### Calculated ionisation energy and band gap for sheets that contain iodine

This table covers ionisation energy and band gap for 10 sheets that contain iodine. The numbers come from calculations. They were run in VASP with HSE06. Before these calculations, the structures were relaxed. The method for that step was PBE+D3(BJ).

```
crystal          form  ionisation energy (eV)  band gap (eV)
SrIF     single layer                     7.4           5.68
BiI3     single layer                     7.1           3.31
MgI2         2 layers                     7.0           4.55
CdI2         2 layers                     6.9           3.31
PbI2         4 layers                     6.7           3.02
SbI3         2 layers                     6.5           2.68
AgI          2 layers                     6.2           2.70
NbIBrO       2 layers                     6.0           1.82
AlCuI4       3 layers                     5.6           1.48
CuI          3 layers                     5.6           3.00
```

The top value of the band gap belongs to SrIF: 5.68 eV. The bottom value belongs to AlCuI4: 1.48 eV. A higher ionisation energy mostly goes with a larger band gap. The link is not strict. SbI3 and CuI break this trend. SbI3 has the higher ionisation energy of the two, 6.5 eV against 5.6 eV. Yet its band gap is smaller: 2.68 eV against 3.00 eV.